The values of density, minimum direct gap and mean nearest-neighbour distance in the table come from PBE calculations in VASP 6.6.1 on 13 crystals that contain tantalum. The formula alone fixes the mean atomic mass, so the calculations do not affect it.

\begin{tabular}{lrrrrr}
\hline
crystal & structure & density (g/cm³) & mean atomic mass (u) & minimum direct gap (eV) & mean nearest-neighbour distance (Å) \\
\hline
TaBiO4 & I4\_1/amd & 7.760 & 76 & 3.430 & 1.9540 \\
Ta2O5 & C2/c & 8.444 & 63 & 3.236 & 1.9068 \\
Ta2O5 & Pmm2 & 8.215 & 63 & 2.662 & 1.9488 \\
CsLiTa2O6 & Pmm2 & 5.095 & 60 & 3.474 & 1.9837 \\
Ta3SbO10 & Amm2 & 5.568 & 59 & 3.087 & 1.8903 \\
YTaO4 & P-4m2 & 7.910 & 56 & 2.793 & 2.1051 \\
KNaTa2O6 & P4/mmm & 6.725 & 52 & 2.337 & 2.1609 \\
TaNbO5 & Pm & 5.955 & 51 & 2.441 & 1.9336 \\
Sr2ScTaO6 & Amm2 & 6.031 & 50 & 1.772 & 2.1295 \\
LaTaGe2O8 & I-4m2 & 6.246 & 49 & 2.995 & 1.8760 \\
LaMg2TaO6 & R-3 & 5.876 & 46 & 4.313 & 2.0608 \\
TaAlO4 & P-4m2 & 7.452 & 45 & 2.985 & 1.9192 \\
TaNbH2O6 & R-3 & 6.768 & 37 & 2.625 & 1.5776 \\
\hline
\end{tabular}

The mean nearest-neighbour distance ranges from 1.5776 Å for TaNbH2O6 to 2.1609 Å for KNaTa2O6. Across the table, the mean atomic mass gives no clear guide to the mean nearest-neighbour distance.